Films with (110) faces, calculated density of states near the Fermi level, work function, mean nearest-neighbour distance and surface energy

This page collects calculated density of states near the Fermi level, work function, mean nearest-neighbour distance and surface energy for 10 films with (110) faces. The calculations used PBE in GPAW.

```
crystal       crystal structure    film  DOS within 0.2 eV of the Fermi level (states/eV per atom)  work function (eV)  mean nearest-neighbour distance (Å)  surface energy (J/m²)
Ta(110)                     bcc  11.6 Å                                                        1.4               4.734                                 2.81                  2.352
Li3Hg(110)                Fm-3m   6.9 Å                                                        0.6               3.434                                 2.76                  0.614
ScHfRu2(110)             P4/mmm   6.8 Å                                                        1.0               4.348                                 2.74                  2.215
Mo(110)                     bcc  15.7 Å                                                        0.8               4.523                                 2.69                  2.879
CoNiMo2(110)               Pmmm   8.6 Å                                                        1.0               4.897                                 2.54                  2.463
LiAl2Ni(110)            Heusler   4.2 Å                                                        0.4               3.790                                 2.52                  1.081
Al2Cu(110)         antifluorite  12.3 Å                                                        0.4               4.446                                 2.51                  1.238
ZnNi(110)                P4/mmm  11.5 Å                                                        0.4               4.457                                 2.49                  1.618
Ni2SiGe(110)               Pmm2   9.1 Å                                                        0.3               4.652                                 2.35                  0.742
Ta2NbC3(110)             I4/mmm   9.0 Å                                                        0.4               3.522                                 2.14                  1.556
```

Mo(110) has the highest surface energy here (2.879 J/m²). Li3Hg(110) has the lowest (0.614 J/m²). In this table, density of states near the Fermi level and surface energy tend to rise together.

Compare Li3Hg(110) (density of states near the Fermi level 0.6 states/eV per atom, surface energy 0.614 J/m²) with Al2Cu(110) (density of states near the Fermi level 0.4 states/eV per atom, surface energy 1.238 J/m²). Here the crystal with the higher density of states near the Fermi level has the lower surface energy. Another exception is Ta(110) compared with Mo(110). The higher density of states near the Fermi level belongs to Ta(110), with 1.4 states/eV per atom versus 0.8 states/eV per atom for Mo(110). The surface energy of Ta(110) is still lower, at 2.352 J/m² versus 2.879 J/m² for Mo(110).